The table lists the maximum atomic spin moment and substitution energy of 8 zirconium-doped crystals that contain oxygen. All values were calculated with r2SCAN in the unnamed plane-wave code.

```
crystal	crystal structure	defect	max. spin moment of an atom (μB)	substitution energy (eV)
BiFeO3	R3c	Zr-doped, cell of 40 atoms	3.89	-4.65
Ba2TiRuO6	Fm-3m	Zr-doped, cell of 40 atoms	1.12	-0.78
Mg3Nb6O11	P-3m1	Zr-doped, cell of 40 atoms	0.09	-0.62
BiVO4	I4_1/a	Zr-doped, cell of 24 atoms	0.73	-0.52
Nb2O5	C2/c	Zr-doped, cell of 28 atoms	0.64	0.61
Ba2LaTaO6	R-3	Zr-doped, cell of 40 atoms	0.15	1.81
YScTa2O8	P2	Zr-doped, cell of 48 atoms	0.06	1.91
ScTaO4	P2/c	Zr-doped, cell of 24 atoms	0.10	2.01
```

Where the maximum atomic spin moment was larger, the substitution energy was mostly lower. An example that did not follow was Zr-doped Nb2O5 against Zr-doped Mg3Nb6O11. The maximum atomic spin moment was 0.64 μB for Zr-doped Nb2O5 and 0.09 μB for Zr-doped Mg3Nb6O11, yet the substitution energy of Zr-doped Nb2O5 (0.61 eV) was higher than that of Zr-doped Mg3Nb6O11 (-0.62 eV).

The 3 crystals that contain tantalum had a mean substitution energy of 1.91 eV, the others one of -1.19 eV. The substitution energy was highest for Zr-doped ScTaO4 and lowest for Zr-doped BiFeO3, with values of 2.01 eV and -4.65 eV. The defects were neutral, and their energies are for atoms exchanged with the pure elements.